Calculated with r2SCAN+D3(BJ) in VASP, the Poisson's ratio, minimum direct gap, estimated Vickers hardness and elastic constant C44 of 9 crystals that contain phosphorus are collected in the table below.

```
crystal             Poisson's ratio  minimum direct gap (eV)  estimated Vickers hardness (GPa)  C44 (GPa)
InP (zinc blende)            0.2945                      1.1                               5.3      47.22
BP (zinc blende)             0.1172                      3.7                              27.0     203.78
AlGaIn2P4 (P3m1)             0.2804                      1.2                               6.3      33.99
AlP (Pa-3)                   0.2316                      1.5                               8.9      60.93
AlP (zinc blende)            0.2640                      4.1                               7.9      68.20
Ga2AsP (P-4m2)               0.2285                      1.6                               8.0      69.10
Al3GaSb2P2 (P-4m2)           0.2645                      1.1                               6.2      50.18
Al4Sb3P (P-43m)              0.2627                      1.2                               5.5      46.37
GaP (zinc blende)            0.2323                      2.5                               8.9      75.81
```

In general, a higher Poisson's ratio goes with a lower estimated Vickers hardness in this table. An exception is AlGaIn2P4 against Al4Sb3P: AlGaIn2P4 has the higher Poisson's ratio of the two (0.2804 against 0.2627), yet its estimated Vickers hardness of 6.3 GPa is higher than that of Al4Sb3P (5.5 GPa). The estimated Vickers hardness ranges from 5.3 GPa for InP to 27.0 GPa for BP. For BP 27.0 GPa, AlP (zinc blende) 7.9 GPa, GaP 8.9 GPa, InP 5.3 GPa, which differ only in one element taken further down its group, the estimated Vickers hardness shows no steady trend.